Results for crystals that contain magnesium: Fermi velocity, band gap and volume per atom

The table below lists the Fermi velocity, band gap and volume per atom of 10 crystals that contain magnesium, as calculated with PBE in GPAW.

| crystal | mean Fermi velocity (×10⁵ m/s) | band gap (eV) | volume per atom (Å³) |
|---|---|---|---|
| MgCu2 (I4/mmm) | 10.517 | 0.000 | 14.4 |
| LiMgCdPd (F-43m) | 9.292 | 0.000 | 17.2 |
| LuMgZn2 (Heusler) | 8.461 | 0.000 | 19.1 |
| Mg2AuGe (F-43m) | 8.220 | 0.000 | 19.2 |
| Mg2PdPt (Heusler) | 7.650 | 0.000 | 16.0 |
| Li3Mg (Fm-3m) | 7.351 | 0.000 | 20.3 |
| MgCuAsBr (P4/mmm) | 4.418 | 0.000 | 20.2 |
| Mg3Sc (Cu3Au type) | 4.306 | 0.000 | 22.9 |
| MgCuPBr (P4/mmm) | 4.114 | 0.000 | 18.9 |
| MgZr (CsCl type) | 3.004 | 0.000 | 21.8 |

The largest volume per atom in this set belongs to Mg3Sc (22.9 Å³), and the smallest volume per atom belongs to MgCu2 (14.4 Å³). For most pairs of crystals in the table, the one whose volume per atom is larger has the lower Fermi velocity. The tendency does not hold for Li3Mg and MgCuPBr. Here the crystal with the larger volume per atom is Li3Mg (20.3 Å³ against 18.9 Å³), but the Fermi velocity of Li3Mg (7.351 ×10⁵ m/s) is higher than that of MgCuPBr (4.114 ×10⁵ m/s). A similar volume per atom, 19.1 Å³ for LuMgZn2 and 18.9 Å³ for MgCuPBr, does not lead to a similar Fermi velocity here: the values are 8.461 ×10⁵ m/s and 4.114 ×10⁵ m/s.